### Crystals that contain silicon: formation energy and bulk modulus

The numbers below are calculated, not measured: formation energy and bulk modulus for 9 crystals that contain silicon, obtained with MACE-MPA-0 in MACE.

```
crystal       structure  formation energy (eV/atom)  bulk modulus (GPa)
Si7Ge5             P3m1                        0.02                80.8
Co4SiGe3             R3                       -0.29               181.0
V6NiSi             Pm-3                       -0.30               164.4
Ti2SiC             Pmm2                       -0.32               124.4
Co2PtRu2Si10        R3m                       -0.39               161.7
Hf3W2Si3       P6_3/mcm                       -0.61               197.6
CoPtRu6Si8           Pm                       -0.61               195.4
Zr3MoSi4             Pm                       -0.74               153.9
Li4Mg2SiGeO8         Pm                       -2.52                85.8
```

The bulk modulus ranges from 80.8 GPa for Si7Ge5 up to 197.6 GPa for Hf3W2Si3. There is no clear trend linking bulk modulus and formation energy among the entries here. Splitting the table helps here: 3 crystals contain germanium, with a mean bulk modulus of 115.9 GPa, while the others average 166.2 GPa.